The table that follows gathers 19 oxygen interstitials together with their maximum shift of a host atom and defect formation energy. The values are not measured but calculated, with SevenNet-l3i5+D3(BJ) as implemented in SevenNet 0.13.0.

| crystal | crystal structure | defect | max. shift of a host atom (Å) | defect formation energy (eV) |
|---|---|---|---|---|
| Ga4CdO7 | C2/c | O interstitial, cell of 25 atoms | 0.74 | 1.5 |
| HfO2 | Pca2_1 | O interstitial, cell of 25 atoms | 0.70 | 7.6 |
| Mg4Ta2Se9 | P-3c1 | O interstitial, cell of 31 atoms | 1.71 | -2.0 |
| RbAsF6 | R-3 | O interstitial, cell of 25 atoms | 0.98 | 2.3 |
| Al3SbAsP | Cm | O interstitial, cell of 37 atoms | 0.44 | -2.1 |
| InSe | P6_3/mmc | O interstitial, −4.5% biaxial strain in the (0001) plane, cell of 33 atoms | 1.27 | -0.3 |
| CdO | P4_2/mnm | O interstitial, cell of 33 atoms | 0.84 | 0.8 |
| ZrHfS4 | P-3m1 | O interstitial, +1.5% biaxial strain in the (0001) plane, cell of 25 atoms | 0.71 | -0.9 |
| HfZnO3 | R32 | O interstitial, cell of 41 atoms | 0.71 | 1.4 |
| Ge3N4 | P31c | O interstitial, cell of 29 atoms | 0.33 | 1.0 |
| AlN | wurtzite | O interstitial, cell of 49 atoms | 0.69 | 1.6 |
| NaH | I4/mmm | O interstitial, +1% biaxial strain in the (001) plane, cell of 33 atoms | 1.00 | -3.3 |
| Al2GaN3 | Cm | O interstitial, cell of 37 atoms | 0.58 | 1.5 |
| LaHf2AgO6 | Pmn2_1 | O interstitial, cell of 41 atoms | 0.70 | 1.2 |
| CsBr | rock salt | O interstitial, cell of 33 atoms | 0.58 | 1.0 |
| AlGaCu2O4 | P-3m1 | O interstitial, cell of 33 atoms | 0.19 | 0.6 |
| Mg2H2O3 | P-3m1 | O interstitial, cell of 29 atoms | 1.03 | 1.5 |
| Ag5IO6 | R-3c | O interstitial, cell of 25 atoms | 0.88 | 1.3 |
| Be3CS | P3m1 | O interstitial, −1.2% biaxial strain in the (0001) plane, cell of 36 atoms | 0.79 | -1.5 |

- Of the crystals in the table, the O interstitial in Mg4Ta2Se9 has the largest maximum shift of a host atom, 1.71 Å, and the O interstitial in AlGaCu2O4 the smallest, 0.19 Å.
- For these crystals, maximum shift of a host atom and defect formation energy seem to vary independently of one another.
- The 4 crystals that contain aluminium have a mean maximum shift of a host atom of 0.47 Å, the others one of 0.86 Å.

The defect energies here assume that any atom added or removed is exchanged with its pure element. The defects themselves are neutral.